Calculations with PBE+D3(BJ) in GPAW provide the lattice parameter a and minimum direct gap of the 6 crystals of space group P2/c that contain chlorine gathered in the table below.

| crystal | a (Å) | minimum direct gap (eV) |
|---|---|---|
| HfCl4 | 6.31 | 3.90 |
| ZrCl4 | 6.30 | 3.59 |
| ReCl4 | 6.10 | 0.30 |
| TiCl4 | 6.10 | 2.42 |
| SnCl4 | 6.33 | 2.32 |
| MgCdCl4 | 6.21 | 4.01 |

If one sets the lattice parameter a against the minimum direct gap, no consistent pattern emerges for these crystals. Of the crystals listed, MgCdCl4 has the largest minimum direct gap, 4.01 eV, and ReCl4 the smallest, at 0.30 eV.